Here we collect the lattice parameter a and density of 11 crystals of space group I4/mmm that contain arsenic. The values come from calculations with SevenNet-0, run in SevenNet 0.13.0.

```
crystal   a (Å)  density (g/cm³)
BaZn2As2  4.168              5.9
CaFe2As2  3.999              6.0
Zr4As4C   4.803              4.6
CaNi2As2  4.067              6.1
RbFe2As2  3.775              5.5
Ca4As2O   4.583              3.4
SrNi2As2  4.177              6.5
BaMn2As2  3.955              6.3
CaPd2As2  4.354              6.8
Li3AsO4   4.018              3.8
BaNi2As2  4.117              6.6
```

In this set, the lattice parameter a does not follow the density in any clear way.